Calculations with PBEsol, run in GPAW, provide the Fermi velocity, lattice parameter a and density of the 9 crystals of space group P4mm that contain iridium below.

| crystal | mean Fermi velocity (×10⁵ m/s) | a (Å) | density (g/cm³) |
|---|---|---|---|
| AlNiCuIr | 3.10 | 2.92 | 11.54 |
| ZrTaZnIr | 3.51 | 3.23 | 13.03 |
| TaAlCoIr | 4.49 | 2.85 | 14.04 |
| PtRhIr2 | 4.90 | 2.71 | 19.96 |
| IrRuSiGe | 5.00 | 2.90 | 12.19 |
| AlGaIrRu | 5.51 | 2.99 | 12.07 |
| NiIrSiGe | 4.75 | 3.26 | 11.03 |
| NiAgIr2 | 3.08 | 2.71 | 16.56 |
| IrRuGePb | 4.01 | 3.05 | 14.75 |

The 3 crystals that contain germanium have a mean lattice parameter a of 3.07 Å, the others a mean of 2.90 Å. As a rule, the lattice parameter a is smaller where the density is higher, with some exceptions.

One exception involves ZrTaZnIr and AlNiCuIr. The density of ZrTaZnIr (13.03 g/cm³) exceeds that of AlNiCuIr (11.54 g/cm³), while its lattice parameter a (3.23 Å) is larger than that of AlNiCuIr (2.92 Å). IrRuGePb and IrRuSiGe also break the tendency. The density of IrRuGePb is higher (14.75 g/cm³ against 12.19 g/cm³), but its lattice parameter a is larger, at 3.05 Å against 2.90 Å.